## Table of density of states near the Fermi level and layer spacing for sheets that contain sulfur

Listed here are 6 sheets that contain sulfur together with their density of states near the Fermi level and layer spacing, each obtained from an r2SCAN+D3(BJ) calculation in GPAW.

```
crystal        form  DOS within 0.2 eV of the Fermi level (states/eV per atom)  layer spacing (Å)
SnTeS      2 layers                                                        0.2              6.707
GaIn2SeS3  2 layers                                                        0.4             12.822
ReWS4      2 layers                                                        0.5              6.165
TaS2       3 layers                                                        0.5              6.160
PdPtTeS    3 layers                                                        0.5              6.317
VS2        2 layers                                                        0.7              5.806
```

GaIn2SeS3 shows the largest layer spacing in the table (12.822 Å), while the smallest belongs to VS2 (5.806 Å). Where the density of states near the Fermi level is higher, the layer spacing is mostly smaller. Not every pair follows the pattern. For GaIn2SeS3 and SnTeS, the densities of states near the Fermi level are 0.4 states/eV per atom and 0.2 states/eV per atom, so GaIn2SeS3 has the higher density of states near the Fermi level, yet the layer spacings are 12.822 Å and 6.707 Å, and the layer spacing of GaIn2SeS3 is the larger one.